## Computed density and volume per atom, crystals of space group R3m

This table gives calculated density and volume per atom of 14 crystals of space group R3m. The calculations were done with MACE-MPA-0 in MACE 0.3.16. The mean atomic mass needs no calculation, since it follows from each formula. These results do not establish that all of the crystals can be synthesized, and some exist only as calculated structures.

\begin{tabular}{lrrr}
\hline
crystal & mean atomic mass (u) & density (g/cm³) & volume per atom (Å³) \\
\hline
Si8SnC & 35.5 & 2.98 & 19.8 \\
NbWCN & 75.7 & 11.65 & 10.8 \\
Ge2Sn3C3 & 67.2 & 6.30 & 17.7 \\
CdCoO2 & 50.8 & 5.85 & 14.4 \\
BaHfN2 & 86.0 & 7.06 & 20.2 \\
BiFeO3 & 62.6 & 7.58 & 13.7 \\
AlInHgO4 & 58.1 & 7.45 & 12.9 \\
Al2Ga3As4N & 57.7 & 4.50 & 21.3 \\
Si3GeSnC3 & 39.0 & 4.55 & 14.2 \\
ZrHf2GeSe8 & 96.1 & 7.21 & 22.1 \\
Si3Ge2 & 45.9 & 3.54 & 21.5 \\
InBAsN & 53.6 & 5.77 & 15.4 \\
RbScPBr & 60.3 & 3.53 & 28.4 \\
CsLiTa2O6 & 59.8 & 7.21 & 13.8 \\
\hline
\end{tabular}

In general, the density decreases as the volume per atom increases, though not in every case. ZrHf2GeSe8 and Si3GeSnC3 go against this. ZrHf2GeSe8 has the larger volume per atom (22.1 Å³ against 14.2 Å³), yet its density, 7.21 g/cm³, is higher than that of Si3GeSnC3, 4.55 g/cm³.

Although the atoms of ZrHf2GeSe8 take up more room than those of Si3GeSnC3, ZrHf2GeSe8 is denser. The reason is its higher mean atomic mass, 96.1 u compared with 39.0 u. Density is mean atomic mass divided by volume per atom, so the heavier atoms outweigh the larger volume. BaHfN2 and InBAsN also run against the trend. The volume per atom of BaHfN2 is larger (20.2 Å³ against 15.4 Å³), but the density of BaHfN2, 7.06 g/cm³, is higher than the 5.77 g/cm³ found for InBAsN. Density is mean atomic mass over volume per atom. For BaHfN2, the mean atomic mass is 86.0 u, against 53.6 u for InBAsN. This is why BaHfN2 is the denser of the two, even though its atoms take up more room. The volume per atom ranges from 10.8 Å³ for NbWCN to 28.4 Å³ for RbScPBr.